**Calculated formation energy and volume per atom of crystals of space group Pm that contain oxygen**

We calculated the formation energy and volume per atom of 12 crystals of space group Pm that contain oxygen with MACE-MPA-0+D3(BJ), using MACE. The results are collected in the table. Mind that the mean atomic mass is not calculated here. It is fixed by the chemical formula.

| crystal | formation energy (eV/atom) | mean atomic mass (u) | volume per atom (Å³) |
|---|---|---|---|
| Zn5Cd3O8 | −1.397 | 49.51 | 13.625 |
| AlGa3O6 | −2.256 | 33.21 | 10.144 |
| Al3GaO6 | −2.893 | 24.67 | 9.380 |
| Cs2AsPH4O8 | −1.820 | 31.48 | 15.221 |
| MgZnO2 | −2.215 | 30.42 | 11.982 |
| Li6AsPO8 | −2.371 | 17.22 | 10.148 |
| Hf2TiPb3O9 | −2.693 | 78.03 | 13.872 |
| K2NaTaNb2O9 | −2.713 | 40.80 | 13.020 |
| MgZn2CdO4 | −1.770 | 41.43 | 13.055 |
| Zr2TiPb3O9 | −2.588 | 66.39 | 14.309 |
| ZrHfPb2O6 | −2.711 | 78.01 | 14.654 |
| Rb2TaNbO6 | −2.685 | 54.08 | 13.695 |

We see no clear connection between the formation energy and the mean atomic mass of these crystals. The formation energy hardly differs between Hf2TiPb3O9 (−2.693 eV/atom) and K2NaTaNb2O9 (−2.713 eV/atom), while the mean atomic mass does: 78.03 u for Hf2TiPb3O9, 40.80 u for K2NaTaNb2O9.